The formation energy and mean nearest-neighbour distance of 11 crystals that contain silicon were computed at the PET-OMAD-S level with UPET 0.3.1. The table below gives the results. No calculation was needed for the mean atomic mass, which followed from the formula.

```
crystal,formation energy (eV/atom),mean atomic mass (u),mean nearest-neighbour distance (Å)
SiSn2C5 (R3m),1.039,40.70,1.762
Si2C (Cm),0.184,22.73,1.856
Si3Ge2C (P3m1),0.287,40.25,2.143
Si3Sn2C (I-4m2),0.501,55.61,2.290
RuSi (P6_3/mmc),0.000,64.58,2.320
Si9Ge5 (R3m),0.011,43.99,2.374
SiSn (Pmma),0.137,73.40,2.507
HfTiSi2 (Pmn2_1),-0.871,70.63,2.512
HfVSi (P4/nmm),-0.774,85.84,2.579
Ta4Si3Ge (Cmmm),-0.248,110.09,2.582
AgAuHgSiTe4 (I-4),-0.021,130.49,2.634
```

Across the table, the mean nearest-neighbour distance ranged from 1.762 Å for SiSn2C5 to 2.634 Å for AgAuHgSiTe4. Crystals with a higher mean atomic mass mostly had a larger mean nearest-neighbour distance as well. An exception appeared between SiSn2C5 and Si2C. The mean atomic mass was 40.70 u for SiSn2C5 and 22.73 u for Si2C, but the mean nearest-neighbour distance was 1.762 Å and 1.856 Å, so the mean nearest-neighbour distance of SiSn2C5 was smaller. The mean atomic mass hardly differed between SiSn2C5 (40.70 u) and Si3Ge2C (40.25 u), while the mean nearest-neighbour distance did: 1.762 Å against 2.143 Å.